### Computed surface energy and mean nearest-neighbour distance of films that contain gold

Here we have 10 films that contain gold, and the table gives their surface energy and mean nearest-neighbour distance as we calculate them with EAM in LAMMPS.

| crystal | crystal structure | film | surface energy (J/m²) | mean nearest-neighbour distance (Å) |
|---|---|---|---|---|
| Ag3Au2(10-11) | R-3m | 9.9 Å | 1.092 | 2.775 |
| AgAu(101) | P4/mmm | 14.4 Å | 0.950 | 2.787 |
| AgAu3(010) | C2/m | 8.6 Å | 1.136 | 2.733 |
| TiAu3(100) | I4/mmm | 4.3 Å | 1.086 | 2.772 |
| Ag8Au(100) | I4/mmm | 12.9 Å | 1.054 | 2.830 |
| AuPt(110) | P4/mmm | 8.0 Å | 1.463 | 2.713 |
| AuPd(100) | P4/nmm | 5.7 Å | 1.357 | 2.696 |
| Au2Pd(001) | Cmcm | 6.2 Å | 1.202 | 2.755 |
| AgAu2(010) | Immm | 8.2 Å | 1.032 | 2.794 |
| Au5Pt(100) | C2/m | 7.1 Å | 0.334 | 2.791 |

Of all these crystals, AuPd(100) shows the smallest mean nearest-neighbour distance at 2.696 Å, while Ag8Au(100) reaches 2.830 Å, the largest mean nearest-neighbour distance here. The table shows a clear tendency. Crystals whose mean nearest-neighbour distance is larger mostly have a surface energy that is lower.

Not every pair follows it. Ag8Au(100) has a mean nearest-neighbour distance of 2.830 Å and AgAu(101) one of 2.787 Å, but the surface energy of Ag8Au(100) is 1.054 J/m², which is higher than the 0.950 J/m² of AgAu(101). For AgAu(101) we find a mean nearest-neighbour distance of 2.787 Å and a surface energy of 0.950 J/m². For Au5Pt(100) the mean nearest-neighbour distance is about the same, 2.791 Å, but the surface energy is clearly different, 0.334 J/m².